In the following table, 6 crystals of space group P6_3mc that contain sulfur are compared by their band gaps, as calculated with WC in GPAW. The geometries come from an earlier relaxation with r2SCAN. The chemical formula fixes the mean atomic mass, so this quantity requires no calculation.

```
crystal  band gap (eV)  mean atomic mass (u)
CuS              0.000                  47.8
CdS              0.945                  72.2
ZnS              2.009                  48.7
HgS              0.000                 116.3
MgS              3.303                  28.2
CuCSN            2.259                  30.4
```

Across the table, the band gap is usually smaller where the mean atomic mass is higher. Compared with CuS, CdS has a higher mean atomic mass (72.2 u versus 47.8 u) but a larger band gap (0.945 eV versus 0.000 eV), contrary to the general pattern. A similar mean atomic mass, 47.8 u for CuS and 48.7 u for ZnS, does not imply a similar band gap here, since the values are 0.000 eV and 2.009 eV. Along ZnS 2.009 eV, CdS 0.945 eV, HgS 0.000 eV, where a single element is exchanged for the one below it in the periodic table, every step brings a decrease in band gap.